Crystals of space group Fm-3m that contain molybdenum: transverse speed of sound and bulk modulus

This table contains transverse speed of sound and bulk modulus of 7 crystals of space group Fm-3m that contain molybdenum. The values come from PBE calculations run in VASP.

```
crystal	transverse speed of sound (km/s)	bulk modulus (GPa)
TaMo3	3.000	246.23
NbMo3	3.283	238.70
Ta3Mo	2.061	210.84
CrMo3	3.507	255.17
Cr3Mo	3.737	254.63
AlMo3	2.756	215.05
Cs2MoCl6	1.062	8.86
```

The highest transverse speed of sound in the table belongs to Cr3Mo (3.737 km/s), the lowest to Cs2MoCl6 (1.062 km/s). A higher bulk modulus mostly goes with a higher transverse speed of sound in this table. Compared with NbMo3, TaMo3 has a higher bulk modulus (246.23 GPa against 238.70 GPa) but a lower transverse speed of sound (3.000 km/s against 3.283 km/s), contrary to the tendency.